Fermi velocity and density of states near the Fermi level of crystals of two elements

Below are Fermi velocity and density of states near the Fermi level of 18 crystals of two elements, calculated with PBEsol using FLEUR. Relaxation was done separately, with PBE. Mean atomic masses are from the formulas, not from the runs.

\begin{tabular}{lrrr}
\hline
crystal & mean Fermi velocity (×10⁵ m/s) & mean atomic mass (u) & DOS within 0.2 eV of the Fermi level (states/eV per atom) \\
\hline
In3Ag (P-6m2) & 9.87 & 113.08 & 0.43 \\
CoPd (C2/m) & 2.60 & 82.68 & 1.20 \\
PdPt (C2/m) & 2.83 & 150.75 & 1.98 \\
ZrRh (CsCl type) & 5.42 & 97.07 & 0.96 \\
SiGe (I-4m2) & 13.13 & 50.36 & 0.38 \\
NiS (rock salt) & 6.56 & 45.38 & 0.71 \\
Mg2Co (CdI2 type) & 3.16 & 35.85 & 0.81 \\
Fe2Pt (CdI2 type) & 2.94 & 102.26 & 1.06 \\
LaIn3 (Cu3Au type) & 5.94 & 120.84 & 0.53 \\
PtGe (NiAs type) & 7.69 & 133.86 & 0.46 \\
ErS (rock salt) & 0.31 & 99.66 & 7.49 \\
GaSn (NiAs type) & 10.78 & 94.22 & 0.44 \\
PdS (rock salt) & 8.70 & 69.24 & 0.58 \\
LiAl (Fd-3m) & 5.65 & 16.96 & 0.17 \\
TaW2 (I4/mmm) & 7.71 & 182.88 & 0.39 \\
NiRu (R-3m) & 3.46 & 79.88 & 1.43 \\
InSb (rock salt) & 9.84 & 118.29 & 0.66 \\
TaNb (P4/mmm) & 5.43 & 136.93 & 1.20 \\
\hline
\end{tabular}

Crystals with a higher density of states near the Fermi level mostly have a lower Fermi velocity. An exception: InSb has a higher density of states near the Fermi level than LiAl (0.66 states/eV per atom, 0.17 states/eV per atom), and still its Fermi velocity is higher (9.84 ×10⁵ m/s, 5.65 ×10⁵ m/s). The highest Fermi velocity belongs to SiGe (13.13 ×10⁵ m/s) and the lowest to ErS (0.31 ×10⁵ m/s).